Computed maximum atomic spin moment, formation energy and band gap on the k-point mesh for a set of crystals of space group I4/mcm

For 14 crystals of space group I4/mcm we collect here the maximum atomic spin moment, formation energy and band gap on the k-point mesh, obtained from calculations with PBE+U in VASP. Gaps under 0.1 eV are given as zero. The mean atomic mass is not a result of the calculations. It follows directly from the chemical formula.

```
crystal,max. spin moment of an atom (μB),formation energy (eV/atom),gap on the k-point mesh (eV),mean atomic mass (u)
YV2F11,0.99,-3.39,1.9,29
Sr3CrO4F,2.83,-2.99,2.0,44
Ca3FeO4F,4.14,-2.97,3.3,29
Sr3MnO5,2.87,-2.68,1.2,44
CoPbF4,2.79,-2.47,2.6,57
CdNiF4,1.84,-2.33,3.2,41
SrNi2B2O6,1.77,-2.33,1.7,29
SrGd2ZnSe5,6.88,-1.81,0.6,96
Eu5Au2Sb,6.81,-0.75,0.0,159
Eu5Au2Bi,6.81,-0.72,0.0,170
GdCo9Si4,6.93,-0.48,0.0,57
EuCo9Si4,6.67,-0.41,0.0,57
EuNi4Cu5Sn4,6.73,-0.15,0.0,84
EuCu9Sn4,6.73,-0.14,0.0,86
```

- As a rule, crystals with a larger maximum atomic spin moment also tend to have a higher mean atomic mass, though the tendency is not strict.
- A counterexample is provided by Ca3FeO4F and CoPbF4. With a maximum atomic spin moment of 4.14 μB, Ca3FeO4F lies above CoPbF4 at 2.79 μB, but its mean atomic mass, at 29 u, is lower than the 57 u found for CoPbF4.
- For GdCo9Si4 and EuCu9Sn4, the maximum atomic spin moment values are 6.93 μB and 6.73 μB, respectively, so GdCo9Si4 has the larger maximum atomic spin moment. Its mean atomic mass of 57 u is nevertheless lower than the 86 u of EuCu9Sn4, which again goes against the tendency.
- Although Eu5Au2Sb and EuNi4Cu5Sn4 share nearly the same maximum atomic spin moment (6.81 μB versus 6.73 μB), they differ clearly in mean atomic mass, at 159 u and 84 u.
- A useful split is between the 5 crystals that contain europium and the others. The mean maximum atomic spin moment is 6.75 μB for the former and 3.45 μB for the latter.

It should be kept in mind that some of these crystals exist only on paper. The calculations do not show whether each of them can actually be made.